The volume per atom, effective hole mass and effective electron mass of crystals of space group Pm from calculation

Using SIESTA, I obtained the volume per atom, effective hole mass and effective electron mass of 6 crystals of space group Pm at the PBE level. These calculated values are listed in the table.

\begin{tabular}{lrrr}
\hline
crystal & volume per atom (Å³) & hole mass (mₑ) & electron mass (mₑ) \\
\hline
MgCdCu4Si2Se8 & 23.097 & 0.3 & 0.094 \\
Al5Ga2InAs6P2 & 23.910 & 0.3 & 0.091 \\
Sr2SeSO6 & 15.433 & 2.7 & 0.806 \\
MgZn2CdO4 & 13.453 & 0.6 & 0.170 \\
LuYSc2O6 & 13.591 & 0.9 & 0.934 \\
Ga3InP4 & 22.649 & 0.2 & 0.100 \\
\hline
\end{tabular}

Crystals with a larger effective electron mass tend to have a smaller volume per atom, although the trend is not strict. I find a departure from this tendency in Sr2SeSO6 and MgZn2CdO4. The effective electron mass is 0.806 mₑ for Sr2SeSO6 and 0.170 mₑ for MgZn2CdO4, so it is larger for Sr2SeSO6, yet the volume per atom of Sr2SeSO6, 15.433 Å³, is larger than the 13.453 Å³ of MgZn2CdO4. In this set, the volume per atom is largest for Al5Ga2InAs6P2 and smallest for MgZn2CdO4, at 23.910 Å³ and 13.453 Å³ respectively. Of the crystals in the table, 3 contain oxygen. Their volume per atom averages 14.159 Å³, against 23.219 Å³ for all others.